**Calculated bulk modulus, elastic constant C11 and transverse speed of sound for crystals of space group P4/mmm**

The table below lists the bulk modulus, elastic constant C11 and transverse speed of sound of 10 crystals of space group P4/mmm, all calculated with PET-MAD-S 1.6 in UPET.

\begin{tabular}{lrrr}
\hline
crystal & bulk modulus (GPa) & C11 (GPa) & transverse speed of sound (km/s) \\
\hline
NaInICl & 18.3 & 24 & 1.4 \\
Cs2GeSnBr6 & 22.2 & 46 & 1.6 \\
Li5GaTeN2 & 38.3 & 57 & 2.8 \\
Sr2BiH & 31.0 & 58 & 2.2 \\
Cs2ScAgCl6 & 22.5 & 59 & 1.9 \\
La2MgCdAg4 & 58.8 & 63 & 0.7 \\
K2AlF5 & 36.1 & 64 & 2.9 \\
SnPbB12 & 158.9 & 389 & 3.9 \\
TiVCN & 248.1 & 448 & 5.2 \\
CrWO6 & 222.5 & 562 & 4.8 \\
\hline
\end{tabular}

Looking at elastic constant C11 and bulk modulus side by side, most crystals with a higher elastic constant C11 also show a higher bulk modulus. One exception is Cs2ScAgCl6. Its elastic constant C11 is higher than that of Li5GaTeN2 (59 GPa against 57 GPa), yet its bulk modulus is lower (22.5 GPa against 38.3 GPa). The elastic constant C11 spans from 24 GPa for NaInICl up to 562 GPa for CrWO6.